### Crystals of three elements and their band gap and effective electron mass

We ran AM05 calculations in Quantum ESPRESSO for 10 crystals of three elements. The table shows the resulting band gap and effective electron mass. Structure relaxation was a separate step. It used another method, PBE. The mean atomic mass is taken from the formula. It is not a result of the calculations.

```
crystal,structure,mean atomic mass (u),band gap (eV),electron mass (mₑ)
HfGeO4,P-4m2,52.5,0.9,0.235
Sc2InN3,Immm,41.1,1.1,0.411
MgSiN2,R3m,20.1,1.5,0.260
MgHgF4,Cmmm,50.1,2.0,0.498
In2Si2O7,C2/m,36.2,2.6,0.346
CdSO4,Pmn2_1,34.7,3.0,0.430
SiGe3O8,P3,31.2,3.3,0.524
SiGeO4,P6_3,27.5,4.0,0.563
PbSO4,Pmn2_1,50.5,4.0,0.788
MgZnF4,Cmmm,27.6,4.8,0.504
```

Of all crystals in the table, PbSO4 has the largest effective electron mass (0.788 mₑ). HfGeO4 has the smallest effective electron mass (0.235 mₑ). As a rule, a larger effective electron mass comes with a larger band gap. There may be exceptions. Take SiGeO4 and MgZnF4. The effective electron mass of SiGeO4 is larger (0.563 mₑ vs. 0.504 mₑ), but its band gap is smaller (4.0 eV vs. 4.8 eV). This goes against the trend. MgHgF4 and MgZnF4 have almost the same effective electron mass, 0.498 mₑ and 0.504 mₑ. Their band gap differs clearly: 2.0 eV for MgHgF4, 4.8 eV for MgZnF4. Compared with measurements, AM05 usually gives smaller band gaps.